Point defects in crystals that contain germanium, distance to the site's neighbours and change in volume per atom

The table lists distance to the site's neighbours and change in volume per atom for 13 point defects in crystals that contain germanium, all computed with PBEsol in the unnamed plane-wave code.

| crystal | crystal structure | defect | mean distance to neighbours (Å) | change in volume (%) |
|---|---|---|---|---|
| CuAgHgGeTe4 | I-4 | Sb-doped, cell of 32 atoms | 2.8530 | 1.77 |
| GeSn | wurtzite | As-doped, cell of 36 atoms | 2.7001 | 0.42 |
| ZnAg2GeSe4 | I-4 | Cl-doped, cell of 32 atoms | 2.6594 | 0.74 |
| CdGeAs2 | I-42d | In-doped, cell of 40 atoms | 2.6558 | 0.92 |
| Ti2Si3Ge | C2 | Cu-doped, cell of 36 atoms | 2.6302 | −0.16 |
| Mg2Zn2SiGeS8 | C2/m | Sb-doped, cell of 56 atoms | 2.6017 | 1.08 |
| MgGeP2 | I-42d | 12.5% Pb | 2.5810 | 2.22 |
| Si2Ge3Sn | I-4m2 | As-doped, +1% biaxial strain in the (001) plane, cell of 30 atoms | 2.5598 | 0.02 |
| Cu2GeSe2S | Imm2 | Ga-doped, cell of 30 atoms | 2.3867 | −0.43 |
| YRh2Ge2 | I4/mmm | 25% Si | 2.3751 | −1.67 |
| GeNi2O4 | spinel | Sb-doped, cell of 28 atoms | 2.2383 | 5.62 |
| ZnGeO3 | Pnma | In-doped, cell of 40 atoms | 2.1111 | 3.13 |
| Si2Ge3SnN8 | Pm | Ga-doped, cell of 28 atoms | 1.9002 | 2.18 |

- The change in volume per atom ranges from −1.67 % for YRh2Ge2 with 25% Si to 5.62 % for Sb-doped GeNi2O4.
- Sorting by the change in volume per atom does not sort the distance to the site's neighbours in any clear way.
- Similar change in volume per atom does not mean similar distance to the site's neighbours: MgGeP2 with 12.5% Pb and Ga-doped Si2Ge3SnN8 have 2.22 % and 2.18 %, but 2.5810 Å and 1.9002 Å.